### Table of surface energy and ionisation energy for films with (111) faces

Listed here are the surface energy and ionisation energy of 10 films with (111) faces, each value calculated with PBE in CP2K 2026.2.

```
crystal	crystal structure	film	surface energy (J/m²)	ionisation energy (eV)
Ca2OsH6(111)	Fm-3m	16.5 Å	0.5	3.779
Cu2O(111)	Pn-3m	12.5 Å	0.7	4.825
Cs2SnI6(111)	Fm-3m	13.9 Å	0.0	5.725
K2PtBr6(111)	Fm-3m	17.3 Å	0.1	6.229
CeO2(111)	fluorite	12.5 Å	0.7	6.259
Cs2TeCl6(111)	Fm-3m	6.2 Å	0.1	6.260
K2PdCl6(111)	Fm-3m	11.5 Å	0.1	6.861
BaF2(111)	fluorite	7.2 Å	0.3	7.189
CaF2(111)	fluorite	12.6 Å	0.4	8.030
CdF2(111)	fluorite	12.7 Å	0.3	8.333
```

With an ionisation energy of 6.259 eV for CeO2(111) and 6.260 eV for Cs2TeCl6(111), the two are close in ionisation energy. Their surface energy, however, is 0.7 J/m² and 0.1 J/m². In these data the surface energy shows no clear dependence on the ionisation energy.